We consider here 19 crystals of space group Fm-3m, whose band gap, minimum optical phonon frequency and volume per atom were computed with PBEsol in VASP and are listed in the table that follows.

```
crystal     band gap (eV)  min. optical phonon at Γ (cm⁻¹)  volume per atom (Å³)
Mg2ZrHfO6            0.78                           -304.1                  13.3
ZrGe2SnO6            1.58                           -262.5                  13.3
Sr2HfSnO6            3.99                           -165.7                  13.6
KNa2TlF6             3.42                           -132.4                  19.3
K2LaAgCl6            3.10                            -64.4                  31.0
Rb2InAgCl6           0.76                            -45.5                  27.4
Rb2SnF6              5.53                            -40.0                  18.5
K2ScCuI6             1.55                            -35.1                  36.1
Cs2NaScBr6           3.15                             13.0                  33.2
BaNb2PbO6            0.00                             32.0                  13.3
Cs2LiLuCl6           5.17                             48.3                  27.2
Mg2Sc6C              0.00                             57.7                  21.3
CoPt7                0.00                             76.6                  14.6
Cs2NaFeF6            1.53                             77.5                  16.4
Na3As                0.20                             91.5                  22.2
Ba2NbFeO6            0.00                            120.3                  13.1
YAl3                 0.00                            155.1                  19.5
TiCu3                0.00                            159.0                  12.5
AlFe3                0.00                            215.5                  11.3
```

- There is a general tendency for the minimum optical phonon frequency to be lower in those crystals whose band gap is larger.
- Compare Cs2LiLuCl6 with Mg2ZrHfO6: the band gap is larger for Cs2LiLuCl6 (5.17 eV, against 0.78 eV), whereas the minimum optical phonon frequency is higher (48.3 cm⁻¹, against -304.1 cm⁻¹).
- A mean minimum optical phonon frequency of -156.1 cm⁻¹ is found for the 3 crystals that contain tin, and one of 29.1 cm⁻¹ for the remaining crystals.

With PBEsol, calculated band gaps tend to fall below the measured values. In the table of phonon frequencies, a negative value denotes an imaginary frequency, which indicates that the structure is not stable in this form.